Computed mean nearest-neighbour distance and band gap of crystals that contain chlorine

This entry collects the mean nearest-neighbour distance and band gap of 10 crystals that contain chlorine. All values come from r2SCAN calculations run in the unnamed plane-wave code.

```
crystal	mean nearest-neighbour distance (Å)	band gap (eV)
LiNbCl3 (P6_3/mmc)	2.3561	0.0
Au2BiCl (R3m)	2.5153	0.0
K2CuCl4 (P4/mmm)	2.5490	0.8
Hg3S2Cl2 (I2_13)	2.5625	2.4
Rb2PtCl6 (Fm-3m)	2.6019	2.1
LaScBr4Cl2 (Pm)	2.7899	2.8
PbCl2 (Pnma)	2.8532	4.3
In2BrCl (Amm2)	2.8910	1.3
Cs2Pb2Br3Cl3 (Pmm2)	3.0683	2.2
RbCl (rock salt)	3.3073	5.6
```

On the whole, the mean nearest-neighbour distance follows the band gap. Where the band gap is larger, the mean nearest-neighbour distance is usually larger too. Among the crystals that break the pattern are Hg3S2Cl2 and In2BrCl, where a larger band gap for Hg3S2Cl2 (2.4 eV against 1.3 eV) goes with a smaller mean nearest-neighbour distance (2.5625 Å against 2.8910 Å).